For 14 crystals that contain cadmium, I calculated the mean nearest-neighbour distance, band gap, formation energy and density with LDA in CP2K, and the results are in the table below.

| crystal | structure | mean nearest-neighbour distance (Å) | band gap (eV) | formation energy (eV/atom) | density (g/cm³) |
|---|---|---|---|---|---|
| MgAlGa3CdO8 | R3m | 1.9570 | 2.57 | -2.33 | 5.6 |
| Al2CdSnO6 | P-3m1 | 1.9045 | 0.00 | -2.24 | 5.7 |
| Y6AlGaCd2S14 | P3 | 2.4701 | 1.98 | -1.75 | 4.6 |
| ZnCdO2 | P-4m2 | 2.0146 | 0.00 | -1.34 | 6.5 |
| Cd3Br4F2 | I4/mmm | 2.4042 | 1.60 | -1.32 | 4.4 |
| MgCd2S3 | Imm2 | 2.4646 | 1.50 | -0.93 | 4.0 |
| Zn2Cd5S7 | R3m | 2.4179 | 0.97 | -0.72 | 4.8 |
| Cd3SeS2 | I4/mmm | 2.6790 | 0.00 | -0.54 | 6.5 |
| CdSn3S4 | Pm-3m | 2.8078 | 0.00 | -0.50 | 5.6 |
| Cd4Pb2Se3S3 | P3m1 | 2.5944 | 0.84 | -0.47 | 5.8 |
| ZnCdHgSe3 | Imm2 | 2.5280 | 0.00 | -0.46 | 6.6 |
| CdHgSeS | Pmm2 | 2.5478 | 0.00 | -0.41 | 6.7 |
| ZnCdTe2 | P3m1 | 2.6609 | 0.77 | -0.37 | 5.9 |
| MgCdPb2P4 | I-4 | 2.5351 | 0.19 | -0.01 | 5.5 |

The 3 crystals that contain aluminium have a mean band gap of 1.52 eV, and the others one of 0.53 eV. Broadly speaking, a crystal with a larger band gap has a lower density, but the pattern is not strict. ZnCdTe2 and CdSn3S4 go the other way. The band gap is 0.77 eV for ZnCdTe2 and 0.00 eV for CdSn3S4, so larger for ZnCdTe2, but the density of ZnCdTe2 is higher, 5.9 g/cm³ against 5.6 g/cm³.